Computed change in volume per atom and distance to the site's neighbours of lead-doped crystals

For each of 7 lead-doped crystals, the table gives the change in volume per atom and distance to the site's neighbours as calculated with MACE-MPA-0 in MACE.

| crystal | crystal structure | defect | change in volume (%) | mean distance to neighbours (Å) |
|---|---|---|---|---|
| MnBi2Se4 | C2/m | Pb-doped, cell of 28 atoms | -0.155 | 3.204 |
| In2CdSnAs4 | I-42m | Pb-doped, cell of 32 atoms | 0.891 | 2.742 |
| KSrVO4 | Pnma | Pb-doped, cell of 28 atoms | 1.135 | 2.688 |
| BaMn2As2 | I4/mmm | Pb-doped, cell of 25 atoms | 4.323 | 2.679 |
| Cu2HgSnS4 | I-42m | Pb-doped, cell of 32 atoms | 0.975 | 2.622 |
| InCuO2 | R-3m | Pb-doped, cell of 28 atoms | 3.470 | 2.470 |
| ZrO2 | P4_2/nmc | Pb-doped, cell of 24 atoms | 2.014 | 2.138 |

Crystals with a larger distance to the site's neighbours mostly have a smaller change in volume per atom. Pb-doped BaMn2As2 does not follow this: its distance to the site's neighbours is larger than that of Pb-doped ZrO2 (2.679 Å against 2.138 Å), yet its change in volume per atom is larger (4.323 % against 2.014 %). A pair with almost equal distance to the site's neighbours is Pb-doped KSrVO4 and Pb-doped BaMn2As2, at 2.688 Å and 2.679 Å. Their change in volume per atom differs clearly, at 1.135 % and 4.323 %. At the top of the distance to the site's neighbours range is Pb-doped MnBi2Se4 with 3.204 Å, and at the bottom is Pb-doped ZrO2 with 2.138 Å.